### A table of formation energy, shear modulus and maximum zone-centre phonon frequency without LO shift for crystals that contain indium

The table lists the formation energy, shear modulus and maximum zone-centre phonon frequency without LO shift of 11 crystals that contain indium, which I calculated with PET-OMat-S+D3(BJ) in UPET.

```
crystal,structure,formation energy (eV/atom),shear modulus (GPa),"max. phonon at Γ, no LO shift (cm⁻¹)"
Sc4GaInN6,C2/m,-1.3972,115,658.95
InAlN2,P-4m2,-0.7308,79,629.51
Al2InBSb4,Pm,0.1622,28,501.54
Al2Ga5InAs8,Cm,-0.2897,36,366.26
LiIn5Te8,C2,-0.3648,13,358.35
AlGaInSb3,Cm,-0.0429,24,321.36
Mg2In2Te2Se3,P-3m1,-0.7288,18,296.78
Ga5InSb3As3,P3m1,-0.1373,30,254.14
Ga2In4TeSe5,Cm,-0.4489,16,248.96
In2TeSe,P3m1,-0.3704,14,207.83
InSb3Te3Se3,Pm,-0.2413,19,184.46
```

Of all entries, Sc4GaInN6 shows the highest shear modulus, at 115 GPa, while the lowest shear modulus belongs to LiIn5Te8, at 13 GPa. In general, where the maximum zone-centre phonon frequency without LO shift is higher, the shear modulus tends to be higher too.

Compared with InSb3Te3Se3, LiIn5Te8 has a higher maximum zone-centre phonon frequency without LO shift (358.35 cm⁻¹ against 184.46 cm⁻¹) and still a shear modulus that is lower (13 GPa against 19 GPa). AlGaInSb3 likewise does not follow the tendency when compared with Ga5InSb3As3. Its maximum zone-centre phonon frequency without LO shift is higher (321.36 cm⁻¹ versus 254.14 cm⁻¹), but its shear modulus is lower (24 GPa versus 30 GPa).